Calculated formation energy, volume per atom and density for crystals of two elements

Listed are 13 crystals of two elements with their formation energy, volume per atom and density, as calculated with SevenNet-l3i5 in SevenNet 0.13.0.

\begin{tabular}{lrrrr}
\hline
crystal & structure & formation energy (eV/atom) & volume per atom (Å³) & density (g/cm³) \\
\hline
BP & R-3m & -0.36 & 11.66 & 2.98 \\
SiO2 & rutile & -2.60 & 8.04 & 4.14 \\
AlNi2 & P-3m1 & -0.52 & 11.54 & 6.93 \\
Fe4B3 & C2/c & -0.37 & 8.59 & 7.06 \\
Mn3Si & Fm-3m & -0.36 & 11.19 & 7.16 \\
Zn11Co2 & I-43m & -0.11 & 13.87 & 7.71 \\
ZrMn2 & P6\_3/mmc & -0.22 & 14.36 & 7.75 \\
AuSn4 & Ccce & -0.07 & 26.33 & 8.47 \\
Fe2Pd & P6\_3/mmc & 0.06 & 13.61 & 8.87 \\
NiCu & CsCl type & 0.05 & 11.06 & 9.18 \\
Ni4Mo & I4/m & -0.12 & 11.68 & 9.40 \\
Ni7Au & P4/mmm & 0.06 & 11.73 & 10.75 \\
NbW3 & Cmmm & -0.05 & 16.65 & 16.06 \\
\hline
\end{tabular}

A higher formation energy generally goes with a higher density in this set. One exception is Fe2Pd compared with NbW3: its formation energy is higher (0.06 eV/atom against −0.05 eV/atom), but its density is lower (8.87 g/cm³ against 16.06 g/cm³).